**Band gap, lattice parameter c and density for a set of crystals of space group R-3m that contain sulfur**

The table below lists the band gap, lattice parameter c and density of 9 crystals of space group R-3m that contain sulfur, all of which were calculated with rSCAN in VASP 6.6.1.

| crystal | band gap (eV) | c (Å) | density (g/cm³) |
|---|---|---|---|
| CaGeS2 | 1.89 | 19.37 | 3.4 |
| KLaS2 | 3.00 | 21.92 | 3.5 |
| BaCaS2 | 2.41 | 21.15 | 3.6 |
| CaSnS2 | 1.53 | 20.20 | 3.8 |
| RbBiS2 | 1.67 | 23.10 | 5.2 |
| CaPbS2 | 2.13 | 20.40 | 5.2 |
| Sn2SeS | 0.00 | 20.43 | 5.6 |
| Pb2SeS | 0.64 | 20.98 | 7.9 |
| HgPbS2 | 0.31 | 19.65 | 8.3 |

The largest band gap in the table belongs to KLaS2 (3.00 eV), and the smallest to Sn2SeS (0.00 eV). The table suggests that a higher density goes, more often than not, with a smaller band gap.

This tendency does not hold everywhere. BaCaS2 has a higher density than CaGeS2 (3.6 g/cm³ against 3.4 g/cm³), yet its band gap of 2.41 eV is larger than the 1.89 eV of CaGeS2. Taking the mean band gap separately, we obtain 1.99 eV for the 4 crystals that contain calcium and 1.12 eV for all others. For the series CaGeS2 1.89 eV, CaSnS2 1.53 eV, CaPbS2 2.13 eV, in which one element is exchanged for heavier members of its group, the band gap changes direction along the way.